Work function and mean nearest-neighbour distance for a set of films that contain aluminium

For 6 films that contain aluminium, the work function and mean nearest-neighbour distance were calculated with PBEsol, using VASP, and are given below.

| crystal | crystal structure | film | work function (eV) | mean nearest-neighbour distance (Å) |
|---|---|---|---|---|
| AlPt3(101) | I4/mcm | 6.7 Å | 5.244 | 2.64 |
| Al2CuPt(001) | P2_1 | 14.5 Å | 4.567 | 2.51 |
| Al2Cu3(100) | C2/m | 10.6 Å | 4.505 | 2.49 |
| Al3SbP2(110) | – | 12 Å, Sb at the surface | 4.368 | 2.39 |
| Al3Ni2(10-11) | R-3m | 9.5 Å | 4.360 | 2.39 |
| AlNi2Pt2Si3(010) | – | 11 Å, Al at the surface | 4.238 | 2.34 |

The work function tended to follow the mean nearest-neighbour distance. Crystals whose mean nearest-neighbour distance was larger generally showed a larger work function. No crystal in the table had a work function above that of AlPt3(101), which was 5.244 eV, or below that of AlNi2Pt2Si3(010), which was 4.238 eV.